Calculated values (r2SCAN, VASP 6.6.1) of the band gaps are listed for 8 crystals of space group C2/m that contain sulfur. All structures were first relaxed with r2SCAN+D3(BJ). The mean atomic mass follows directly from the formula and was not calculated.

| crystal | mean atomic mass (u) | band gap (eV) |
|---|---|---|
| NbSnS4 | 56.64 | 0.000 |
| Nb2PdS6 | 53.84 | 0.000 |
| ZrSn3Se2S6 | 66.47 | 0.756 |
| Mo2SeS3 | 61.18 | 0.914 |
| HfSn2S6 | 67.59 | 1.037 |
| ZrHf2Se2S4 | 81.60 | 1.069 |
| Sn3Se4S2 | 81.79 | 1.107 |
| Sn2SeS3 | 68.76 | 1.436 |

Mean band gap: 1.056 eV for the 5 crystals that contain selenium, 0.346 eV for the rest. The band gap tends to be larger where the mean atomic mass is higher. Counterexample: ZrSn3Se2S6 and Mo2SeS3. Mean atomic mass: 66.47 u and 61.18 u. Band gap: 0.756 eV and 0.914 eV. So ZrSn3Se2S6 has the higher mean atomic mass and yet the smaller band gap.